The table lists the minimum direct gaps of 6 crystals that contain silicon, calculated with rVV10 in VASP 6.6.1. Structural relaxation was done separately, with r2SCAN, prior to these calculations. No calculation is needed for the mean atomic mass, which follows from the formula.

| crystal | mean atomic mass (u) | minimum direct gap (eV) |
|---|---|---|
| SiO2 (P6_222) | 20.03 | 5.5 |
| YScSi2O7 (C2) | 27.46 | 4.7 |
| SnSiO4 (P2_1/c) | 35.13 | 2.2 |
| Si7Ge3 (Imm2) | 41.45 | 0.9 |
| ZrSiC2 (P3m1) | 35.83 | 0.4 |
| Si3Sn (Pmn2_1) | 50.74 | 0.3 |

The mean atomic mass and the minimum direct gap tend to move in opposite directions. Where the mean atomic mass is higher, the minimum direct gap is mostly smaller. One exception is Si7Ge3 against ZrSiC2: Si7Ge3 has the higher mean atomic mass (41.45 u against 35.83 u), yet its minimum direct gap is larger (0.9 eV against 0.4 eV). SiO2 has the largest minimum direct gap in the table, 5.5 eV, and Si3Sn the smallest, 0.3 eV.